Calculated volume per atom and density of elemental crystals

The table lists the volume per atom and density of 10 elemental crystals. All values were calculated with r2SCAN in the unnamed plane-wave code.

```
crystal  structure  volume per atom (Å³)  density (g/cm³)
Au             bcc                 17.60             18.6
Ru        I4_1/amd                 15.21             11.0
Se           Pm-3n                 20.79              6.3
K             Cmcm                 77.09              0.8
C               P1                  5.64              3.5
Y         P6_3/mmc                 33.36              4.4
K           P4/mmm                 80.09              0.8
Ge            Imma                 18.66              6.5
Na             fcc                 37.98              1.0
Fe            Fddd                 10.11              9.2
```

For volume per atom, K (P4/mmm) stands at the top with 80.09 Å³. C stands at the bottom with 5.64 Å³. The volume per atom largely runs against the density. Crystals with a higher density mostly show a smaller volume per atom. An exception is Au. Its density of 18.6 g/cm³ is higher than the 3.5 g/cm³ of C. Its volume per atom of 17.60 Å³ is larger than the 5.64 Å³ of C. The mean atomic mass of Au is 197.0 u, compared with 12.0 u for C. This outweighs the larger volume per atom of Au, so Au is the denser of the two.